**Results for films that contain phosphorus: work function and surface energy**

For 17 films that contain phosphorus, the work function and surface energy were calculated with r2SCAN, using GPAW 26.7.0, and are collected in the following table.

| crystal | crystal structure | film | work function (eV) | surface energy (J/m²) |
|---|---|---|---|---|
| SrSnP(110) | P4/nmm | 9.2 Å | 3.5 | 0.4 |
| Na3P(10-10) | P6_3/mmc | 12.8 Å | 3.0 | 0.9 |
| SrPd2P2(100) | I4/mmm | 8.4 Å | 3.7 | 0.9 |
| CuP2(001) | P2_1/c | 3.4 Å | 5.4 | 1.0 |
| Al4InSb4P(100) | I-4 | 4.8 Å | 5.0 | 1.0 |
| PdP2(100) | C2/c | 8.8 Å | 5.2 | 1.1 |
| AlP(10-10) | NiAs type | 18.6 Å | 5.9 | 1.2 |
| MoP2(010) | Cmc2_1 | 16.7 Å | 4.9 | 1.4 |
| B3P2N(100) | Imm2 | 4.5 Å | 5.8 | 1.5 |
| ZrCuSiP(100) | P4/nmm | 3.6 Å | 4.8 | 1.6 |
| Nb2As3P(010) | Cm | 10.0 Å | 4.5 | 1.7 |
| TaNbAsP(010) | Pc | 4.8 Å | 4.6 | 1.8 |
| NbAsP(100) | C2/m | 15.8 Å | 3.7 | 2.2 |
| CoP(100) | Pnma | 5.0 Å | 5.3 | 2.3 |
| WP(001) | Pnma | 9.3 Å | 4.9 | 2.3 |
| CoWP(001) | Pnma | 13.4 Å | 4.3 | 2.5 |
| Ta2NbP3(10-10) | P-62m | 19.7 Å | 4.3 | 2.7 |

The work function is largest for AlP(10-10) (5.9 eV) and smallest for Na3P(10-10) (3.0 eV). No clear relation between the surface energy and the work function can be seen in this table.